## Maximum zone-centre phonon frequency without LO shift and elastic constant C12 for a set of crystals of space group I-4m2

What follows is a table of 10 crystals of space group I-4m2 with their maximum zone-centre phonon frequency without LO shift and elastic constant C12, each value calculated with PBEsol in VASP.

\begin{tabular}{lrr}
\hline
crystal & max. phonon at Γ, no LO shift (cm⁻¹) & C12 (GPa) \\
\hline
AlIn2As2P & 354.2 & 29 \\
Mg3Hg2S5 & 377.0 & 38 \\
Zn3Te2S & 265.7 & 28 \\
Be4CdSe3S2 & 602.2 & 29 \\
BaMgGa3 & 234.2 & 34 \\
Mg3Be2Se4S & 521.9 & 27 \\
Si5Ge & 494.8 & 32 \\
AlGa2In2Sb5 & 315.0 & 21 \\
Sc2AlN3 & 696.5 & 73 \\
Zn2CdSe3 & 217.2 & 32 \\
\hline
\end{tabular}

The highest maximum zone-centre phonon frequency without LO shift belongs to Sc2AlN3 and the lowest maximum zone-centre phonon frequency without LO shift belongs to Zn2CdSe3, with values of 696.5 cm⁻¹ and 217.2 cm⁻¹. As far as this table goes, the maximum zone-centre phonon frequency without LO shift shows no clear dependence on the elastic constant C12.